Outward shift of the neighbours and maximum shift of a host atom across point defects in crystals that contain magnesium

For 8 point defects in crystals that contain magnesium we have calculated the outward shift of the neighbours and maximum shift of a host atom with SevenNet-l3i5, using SevenNet, and the results are collected in the following table.

```
crystal     crystal structure                                               defect  mean outward shift of neighbours (Å)  max. shift of a host atom (Å)
MgSnN2                    R3m                  Mg-on-Sn antisite, cell of 28 atoms                                 0.013                           0.06
MgNiO2                   R-3m                          O vacancy, cell of 27 atoms                                 0.018                           0.11
Li2MgMn3O8               R-3m                  Mn-on-Li antisite, cell of 28 atoms                                 0.019                           0.08
CsMgCl3              P6_3/mmc                         Cs vacancy, cell of 29 atoms                                 0.048                           0.07
MgBeO2                   P3m1  O vacancy (next to 3 Be and 1 Mg), cell of 35 atoms                                 0.126                           0.39
MgTiO3                   C2/m            O vacancy (5-fold site), cell of 29 atoms                                 0.190                           0.30
MgZn3O4                  Amm2                         Mg vacancy, cell of 31 atoms                                 0.222                           0.24
Mg2TiO4                  Imma  O vacancy (next to 3 Mg and 1 Ti), cell of 27 atoms                                 0.234                           0.44
```

The maximum shift of a host atom is largest for the O vacancy in Mg2TiO4, where it reaches 0.44 Å, and smallest for the Mg-on-Sn antisite in MgSnN2, where it comes to 0.06 Å. On the whole, crystals with a larger outward shift of the neighbours also tend to have a larger maximum shift of a host atom, although the trend is not without exceptions. The Cs vacancy in CsMgCl3 is one case that doesn't fit. Its outward shift of the neighbours of 0.048 Å is larger than the 0.018 Å of the O vacancy in MgNiO2. Its maximum shift of a host atom of 0.07 Å is smaller than the 0.11 Å of the O vacancy in MgNiO2.